The following entries cover 15 films that contain beryllium. Their surface energy, minimum direct gap and electron affinity are calculated values, obtained with PBEsol in the unnamed code.

| crystal | crystal structure | film | surface energy (J/m²) | minimum direct gap (eV) | electron affinity (eV) |
|---|---|---|---|---|---|
| Na2Be2O3(001) | P2_1/c | 12.3 Å | 0.85 | 3.11 | 1.6 |
| BeO(101) | P4_2/mnm | 9.3 Å | 1.78 | 5.57 | 1.7 |
| Zn2BeTeSe2(11-20) | P3m1 | 4.0 Å | 0.36 | 2.68 | 3.1 |
| Be4CdSe2S3(11-20) | R3m | 3.6 Å | 0.35 | 3.21 | 3.1 |
| ZnBeTe2(110) | I-42d | 8.3 Å | 0.41 | 2.18 | 3.4 |
| MgBe2As2(11-20) | P-3m1 | 3.8 Å | 0.69 | 1.76 | 3.6 |
| ZnBeS2(11-20) | R3m | 9.0 Å | 0.52 | 3.02 | 3.6 |
| BeTe(110) | zinc blende | 17.8 Å | 0.52 | 2.00 | 3.7 |
| Zn2BeSe2S(11-20) | P3m1 | 5.7 Å | 0.39 | 2.21 | 3.9 |
| BeAg2SnS4(100) | I-4 | 8.4 Å | 0.75 | 1.31 | 4.0 |
| ZnBe2CdTe3Se(010) | Cm | 6.2 Å | 0.40 | 1.67 | 4.0 |
| Be3CdSeS3(11-20) | R3m | 5.4 Å | 0.38 | 1.71 | 4.1 |
| ZnBeGeSnP4(100) | I-4 | 8.1 Å | 1.02 | 0.81 | 4.3 |
| BeSnAs2(110) | I-42d | 7.9 Å | 0.84 | 0.83 | 4.6 |
| BeSnP2(110) | I-42d | 5.7 Å | 1.04 | 0.58 | 5.2 |

There is a general tendency for the minimum direct gap to be smaller in crystals with a larger electron affinity. Compared with MgBe2As2(11-20), Zn2BeSe2S(11-20) has the larger electron affinity (3.9 eV against 3.6 eV) and yet the larger minimum direct gap (2.21 eV against 1.76 eV).